## Crystals that contain hafnium: formation energy and volume per atom

The table below lists the formation energy and volume per atom of 11 crystals that contain hafnium, as calculated with PBE in CP2K. It should be noted that the mean atomic mass is taken from the formula rather than from the calculations.

```
crystal            mean atomic mass (u)  formation energy (eV/atom)  volume per atom (Å³)
Hf2SiC (R-3m)                     99.27                     −0.8045                15.441
ZrHfW2Si2 (P-62m)                115.59                     −0.5246                16.746
Hf5P4C (I4/m)                    102.84                     −1.2227                16.872
Hf4Si3Ge (P2/m)                  108.86                     −0.4690                18.068
ZrHfB2 (P4/mmm)                   72.83                     −0.4831                14.396
HfTa (Cmmm)                      179.72                      0.1746                20.043
Sr2HfRuO6 (I4/m)                  55.08                     −2.6174                13.190
Mg2HfTiO6 (R3m)                   37.10                     −2.7375                12.907
Sr3HfTiO7 (I4mm)                  50.10                     −3.1974                14.167
Hf4WN5 (I4/mmm)                   96.78                     −1.4959                11.251
Hf2CN (R3m)                       95.75                     −1.0789                15.199
```

The largest volume per atom in the table is found for HfTa (20.043 Å³), the smallest for Hf4WN5 (11.251 Å³). A larger volume per atom tends to go with a higher mean atomic mass in this table. This does not hold for Sr3HfTiO7 and Hf4WN5. The volume per atom of Sr3HfTiO7 is larger (14.167 Å³ against 11.251 Å³), but its mean atomic mass is lower (50.10 u against 96.78 u). For the 3 crystals that contain oxygen, the mean volume per atom is 13.421 Å³. For the remaining crystals it is 16.002 Å³. Volumes calculated with PBE are usually slightly larger than measured ones, so the densities come out slightly too low.